Maximum zone-centre phonon frequency without LO shift, minimum optical phonon frequency, formation energy and density of crystals that contain gallium

This table holds calculated values for 6 crystals that contain gallium. It gives their maximum zone-centre phonon frequency without LO shift, minimum optical phonon frequency, formation energy and density. optB88-vdW in CP2K was used.

| crystal | structure | max. phonon at Γ, no LO shift (cm⁻¹) | min. optical phonon at Γ (cm⁻¹) | formation energy (eV/atom) | density (g/cm³) |
|---|---|---|---|---|---|
| LiGaS2 | I-42d | 394 | 131.13 | −1.207 | 2.9 |
| Al3Ga2As5 | R3m | 373 | 48.74 | −0.514 | 4.2 |
| AlGaSbAs | Pmm2 | 333 | 81.72 | −0.324 | 4.5 |
| NbGaSe2S2 | Pm | 358 | −68.17 | −0.737 | 4.5 |
| GaAuS2 | I-42d | 346 | −25.72 | −0.469 | 6.3 |
| AlGaBi2 | P3m1 | 272 | 42.94 | −0.002 | 6.3 |

The maximum zone-centre phonon frequency without LO shift and the density tend to move in opposite directions. A higher maximum zone-centre phonon frequency without LO shift mostly goes with a lower density. GaAuS2 is an exception. Its maximum zone-centre phonon frequency without LO shift is higher than that of AlGaSbAs (346 cm⁻¹ against 333 cm⁻¹). But its density is higher: 6.3 g/cm³ against 4.5 g/cm³. In the table, a negative phonon frequency stands for an imaginary frequency. An imaginary frequency means that the structure is not stable in this form.